Table of volume per atom and maximum zone-centre phonon frequency without LO shift for crystals that contain iodine

Below are 18 crystals that contain iodine. For each one the volume per atom and maximum zone-centre phonon frequency without LO shift were calculated with PBE+D3(BJ), using CP2K.

```
crystal,volume per atom (Å³),"max. phonon at Γ, no LO shift (cm⁻¹)"
ZnHgPI (P3m1),27.684,328
Cs2InAgI6 (Fm-3m),41.900,126
RbKSn2I6 (P4/mmm),47.816,121
ZnHgSbI (P3m1),33.945,203
RbPb2I5 (I4/mcm),38.921,111
RbSrIBr2 (P4/mmm),44.639,180
LiBiI4 (C2/m),36.466,226
RbGeIBr2 (P4/mmm),35.380,77
RbI (rock salt),49.810,78
Li3SI (R3),20.095,527
Au2IBr (Amm2),28.173,197
ZnHgBiI (P3m1),36.110,206
RbTlSn2I6 (P4/mmm),47.181,123
Au2ICl (Amm2),26.817,238
SrCaPI (Pmm2),41.441,302
RbPbIBr2 (P4/mmm),43.921,106
RbSnIBr2 (P4/mmm),41.643,87
Cs3I2Br (C2/m),46.096,74
```

RbI has the largest volume per atom in the table, 49.810 Å³. The smallest volume per atom belongs to Li3SI, with 20.095 Å³. Sort the crystals by maximum zone-centre phonon frequency without LO shift. The volume per atom then mostly falls. So a higher maximum zone-centre phonon frequency without LO shift tends to mean a smaller volume per atom. The trend has exceptions. One is RbSrIBr2. Its maximum zone-centre phonon frequency without LO shift is 180 cm⁻¹, above the 77 cm⁻¹ of RbGeIBr2. But its volume per atom, 44.639 Å³, is larger than the 35.380 Å³ of RbGeIBr2. Now group the crystals. Those that contain rubidium number 8. Their volume per atom averages 43.664 Å³, against 33.873 Å³ for the others.